### Calculated minimum optical phonon frequency, volume per atom, density and maximum zone-centre phonon frequency without LO shift of crystals that contain selenium

The table lists the minimum optical phonon frequency, volume per atom, density and maximum zone-centre phonon frequency without LO shift of 14 crystals that contain selenium, as calculated with SevenNet-l3i5 in SevenNet.

```
crystal,min. optical phonon at Γ (cm⁻¹),volume per atom (Å³),density (g/cm³),"max. phonon at Γ, no LO shift (cm⁻¹)"
Cd3PbTe2Se2 (Pm),11,35.638,5.577,163.80
La3Se4Br (C2/m),19,32.463,5.195,203.78
RbCuSe (half-Heusler),-62,28.887,4.368,158.97
Ca2Zr2Se5S (Amm2),-96,28.306,4.045,359.58
NbSe2F (P4/mmm),-94,26.385,4.246,485.72
ZrSe2 (fluorite),115,24.364,5.661,155.49
ZrCdSeC (P3m1),69,23.813,5.136,657.56
CaMg2HgSe4 (R3m),13,23.421,5.363,262.51
AlInHgSe2O2 (C2),-29,23.319,5.415,734.91
Li2TaNbSe6 (R3),46,22.611,5.593,269.11
LaFeSe3 (cubic perovskite),-104,22.065,6.497,175.26
CrGe2Se3 (Immm),-74,21.252,5.654,171.86
ThFeSe3 (Cmcm),44,20.530,8.489,216.66
MgZn3Se4 (R-3m),-70,19.803,5.622,240.69
```

Where the volume per atom is larger, the density is usually lower. One exception is given by Cd3PbTe2Se2 and NbSe2F, with values of volume per atom of 35.638 Å³ and 26.385 Å³ and values of density of 5.577 g/cm³ and 4.246 g/cm³. Here the crystal with the larger volume per atom, Cd3PbTe2Se2, has the higher density.

Although more room is taken up per atom in Cd3PbTe2Se2 than in NbSe2F, Cd3PbTe2Se2 is the denser crystal. Its atoms are heavier on average (120 u against 67 u), and density is the mean atomic mass divided by the volume per atom. Another exception is found for ZrSe2 and AlInHgSe2O2. Although ZrSe2 has the larger volume per atom (24.364 Å³ against 23.319 Å³), its density of 5.661 g/cm³ is higher than that of AlInHgSe2O2 (5.415 g/cm³). The larger volume per atom of ZrSe2 is outweighed by its heavier atoms, with a mean atomic mass of 83 u against 76 u for AlInHgSe2O2. As density is mean atomic mass over volume per atom, ZrSe2 is the denser of the two. Of the listed crystals, ThFeSe3 has the highest density, at 8.489 g/cm³, and Ca2Zr2Se5S the lowest, at 4.045 g/cm³.

The structure is not stable in this form wherever an imaginary phonon frequency is found. In the table, these frequencies are given as negative numbers.